Crystals that contain antimony: formation energy, Poisson's ratio and transverse speed of sound

Below are formation energy, Poisson's ratio and transverse speed of sound of 12 crystals that contain antimony, all computed with PET-MAD-S 1.6 in UPET.

| crystal | structure | formation energy (eV/atom) | Poisson's ratio | transverse speed of sound (km/s) |
|---|---|---|---|---|
| Al5GaSb6 | P31m | -0.2473 | 0.27 | 2.5 |
| Al2In3Sb2P3 | Cm | -0.3501 | 0.28 | 2.6 |
| Ba4Cu4SbAsP2 | Imm2 | -0.8736 | 0.25 | 2.4 |
| Pd4Sb4TeSe3 | R3 | -0.4132 | 0.33 | 1.9 |
| Na9Sb2P | Immm | -0.5123 | 0.22 | 2.4 |
| Al5InSbAs3P2 | P1 | -0.5204 | 0.27 | 3.1 |
| AlGaIn2Sb2As2 | Pmm2 | -0.3058 | 0.28 | 2.3 |
| CuAgSb2S4 | Pmn2_1 | -0.2995 | 0.29 | 1.9 |
| Al2GaInSbAsP2 | Pm | -0.3966 | 0.27 | 2.8 |
| Ga4B2Sb3P3 | P1 | -0.0901 | 0.22 | 3.2 |
| AlIn2Sb2P | I-4m2 | -0.2554 | 0.30 | 2.2 |
| B4SbAsP2 | Pmm2 | -0.1093 | 0.16 | 5.2 |

A higher Poisson's ratio tends to go with a lower transverse speed of sound. Al5InSbAs3P2 and Na9Sb2P break the pattern. The Poisson's ratio of Al5InSbAs3P2 is higher (0.27 against 0.22), but its transverse speed of sound is higher (3.1 km/s against 2.4 km/s).

Al2In3Sb2P3 and Ba4Cu4SbAsP2 are another exception. Al2In3Sb2P3 has the higher Poisson's ratio (0.28 against 0.25), yet its transverse speed of sound is higher than that of Ba4Cu4SbAsP2 (2.6 km/s against 2.4 km/s). Mean transverse speed of sound: 3.0 km/s for the 8 crystals that contain phosphorus, 2.1 km/s for the rest.